### Volume per atom and density, calculated for crystals that contain niobium

For 10 crystals that contain niobium, volume per atom and density were calculated with PBE in VASP 6.6.1, and the table gives the results. The mean atomic masses are fixed by the formulas and were not calculated.

| crystal | mean atomic mass (u) | volume per atom (Å³) | density (g/cm³) |
|---|---|---|---|
| Li3NbP2 (P6/mmm) | 29 | 13.2 | 3.672 |
| NbIn2S3 (P6/mmm) | 70 | 24.4 | 4.759 |
| SrNb (P4/mmm) | 90 | 26.0 | 5.756 |
| SmNb (P6/mmm) | 122 | 31.0 | 6.522 |
| LuNb3Si3 (Pm-3m) | 77 | 19.5 | 6.558 |
| Zr3NbTe2 (P6mm) | 104 | 25.7 | 6.698 |
| Nb3C (Fm-3m) | 73 | 14.8 | 8.133 |
| Nb5N (P-3m1) | 80 | 16.2 | 8.175 |
| NbAs (CsCl type) | 84 | 16.6 | 8.369 |
| Nb5N (P4/nmm) | 80 | 15.6 | 8.479 |

Of all entries, SmNb has the largest volume per atom (31.0 Å³) and Li3NbP2 the smallest (13.2 Å³). A higher mean atomic mass tends to go with a larger volume per atom, though not without exceptions. Nb5N (P4/nmm) and NbIn2S3 go against this tendency. The mean atomic mass of Nb5N (P4/nmm) is 80 u and that of NbIn2S3 is 70 u, but the volume per atom of Nb5N (P4/nmm), 15.6 Å³, is smaller than that of NbIn2S3, 24.4 Å³.